# Table of volume per atom and density for crystals of the CsCl type

We calculated the volume per atom and density of 16 crystals of the CsCl type with SevenNet-0 in SevenNet. The results are collected in the table. Unlike the other columns, the mean atomic mass requires no calculation beyond the formula.

\begin{tabular}{lrrr}
\hline
crystal & mean atomic mass (u) & volume per atom (Å³) & density (g/cm³) \\
\hline
MgO & 20 & 9.384 & 3.6 \\
LiNi & 33 & 10.732 & 5.1 \\
LiCu & 35 & 12.614 & 4.6 \\
NiO & 37 & 8.585 & 7.2 \\
AlCu & 45 & 13.307 & 5.6 \\
MnNi & 57 & 12.398 & 7.6 \\
FeCo & 57 & 11.527 & 8.3 \\
YSi & 58 & 22.377 & 4.3 \\
NiCu & 61 & 11.339 & 9.0 \\
CoPd & 83 & 13.485 & 10.2 \\
MnW & 119 & 13.673 & 14.5 \\
NbW & 138 & 17.062 & 13.5 \\
TaRu & 141 & 16.095 & 14.5 \\
ZrIr & 142 & 18.245 & 12.9 \\
HfPd & 142 & 18.472 & 12.8 \\
TaIn & 148 & 20.015 & 12.3 \\
\hline
\end{tabular}

Among these crystals, the volume per atom is largest for YSi, at 22.377 Å³, and smallest for NiO, at 8.585 Å³. The mean atomic mass and the volume per atom tend to rise together: a higher mean atomic mass usually comes with a larger volume per atom. The tendency fails for TaRu and YSi. Although TaRu has the higher mean atomic mass, 141 u against 58 u, its volume per atom of 16.095 Å³ is smaller than the 22.377 Å³ of YSi. The comparison of NiCu with AlCu likewise departs from the trend: with a higher mean atomic mass of 61 u against 45 u, NiCu still has a smaller volume per atom, 11.339 Å³ compared with 13.307 Å³. For FeCo and YSi, the mean atomic mass is 57 u and 58 u, nearly the same, whereas the volume per atom is 11.527 Å³ and 22.377 Å³.